Calculations with Stillinger-Weber in LAMMPS provided the lattice parameter c and Debye temperature of 11 crystals of space group Amm2 that contain selenium, which are listed in the table below.

```
crystal      c (Å)  elastic Debye temperature (K)
ZnCd3SeS3    11.58                          322.2
Zn4TeSe3     11.60                          287.4
Zn4Te2SeS    11.77                          286.3
ZnCd3TeSe3   12.15                          246.4
Zn4Te3Se     12.01                          240.7
Cd4Te2SeS    12.55                          226.1
ZnCd3Te2Se2  12.42                          225.2
ZnCd3Te3Se   12.57                          207.2
Cd4Te3Se     12.76                          202.1
CdHg3TeSeS2  12.20                          188.5
ZnHg3TeSe2S  12.08                          181.3
```

- Of all entries, Cd4Te3Se shows the largest lattice parameter c and ZnCd3SeS3 the smallest, with values of 12.76 Å and 11.58 Å.
- A crystal with a higher Debye temperature usually has a smaller lattice parameter c, with some exceptions.
- The comparison of Cd4Te2SeS with ZnHg3TeSe2S departs from the trend: the Debye temperature is 226.1 K for Cd4Te2SeS and 181.3 K for ZnHg3TeSe2S, but the lattice parameter c is 12.55 Å and 12.08 Å, so Cd4Te2SeS has the larger value.
- The trend also fails for ZnCd3Te3Se relative to CdHg3TeSeS2. Although the Debye temperature of ZnCd3Te3Se, at 207.2 K, is higher than the 188.5 K of CdHg3TeSeS2, the lattice parameter c of ZnCd3Te3Se is larger, with 12.57 Å compared with 12.20 Å.
- A mean lattice parameter c of 12.02 Å is found for the 8 crystals that contain zinc, compared with 12.50 Å for the rest.